For 11 crystals of space group Fmmm, we calculate the density, shear modulus and bulk modulus with PET-MAD-S 1.6, running the calculations in UPET 0.3.1, and collect the results in the table below.

```
crystal	density (g/cm³)	shear modulus (GPa)	bulk modulus (GPa)
Cs2Pd3S4	4.909	11.2	25.7
AlInCu	6.720	23.9	89.0
AlCuSn	6.629	26.0	87.0
In2H2ClF3	3.754	29.2	66.0
Hf2Te2HF3	5.935	35.5	66.8
AgMo4	10.140	42.8	174.0
Ti2W5	15.006	71.9	192.8
TiW4	16.231	93.8	202.0
TaMo6	11.169	95.9	173.7
W2MoSi6	8.764	174.0	198.8
W3Mo2Si10	8.520	176.6	197.7
```

- Crystals with a higher bulk modulus mostly have a higher shear modulus as well.
- Compare AlInCu with In2H2ClF3. The bulk modulus is higher for AlInCu, 89.0 GPa against 66.0 GPa, and still the shear modulus of AlInCu is lower: 23.9 GPa against 29.2 GPa.
- With a bulk modulus of 202.0 GPa against 198.8 GPa, TiW4 and W2MoSi6 look alike, yet their shear moduli differ clearly: 93.8 GPa for TiW4, 174.0 GPa for W2MoSi6.